Crystals with the bcc structure: bulk modulus and lattice parameter a

The table below lists the bulk modulus and lattice parameter a of 15 crystals with the bcc structure, calculated at the PET-MAD-S 1.6 level with UPET.

| crystal | bulk modulus (GPa) | a (Å) |
|---|---|---|
| Cs | 2 | 6.17 |
| K | 3 | 5.32 |
| Ba | 9 | 5.01 |
| Ca | 19 | 4.41 |
| Na | 9 | 4.22 |
| Bi | 56 | 3.96 |
| Tl | 27 | 3.94 |
| Sb | 57 | 3.77 |
| Li | 12 | 3.50 |
| Nb | 107 | 3.32 |
| Ta | 136 | 3.31 |
| W | 234 | 3.17 |
| Mo | 174 | 3.16 |
| V | 122 | 3.00 |
| Cr | 156 | 2.84 |

The bulk modulus ranges from 2 GPa for Cs to 234 GPa for W. The data suggest that the bulk modulus is generally lower for crystals with a larger lattice parameter a. Compare Bi with Li: lattice parameter a 3.96 Å against 3.50 Å, bulk modulus 56 GPa against 12 GPa. Here the larger lattice parameter a comes with a higher bulk modulus, contrary to the tendency.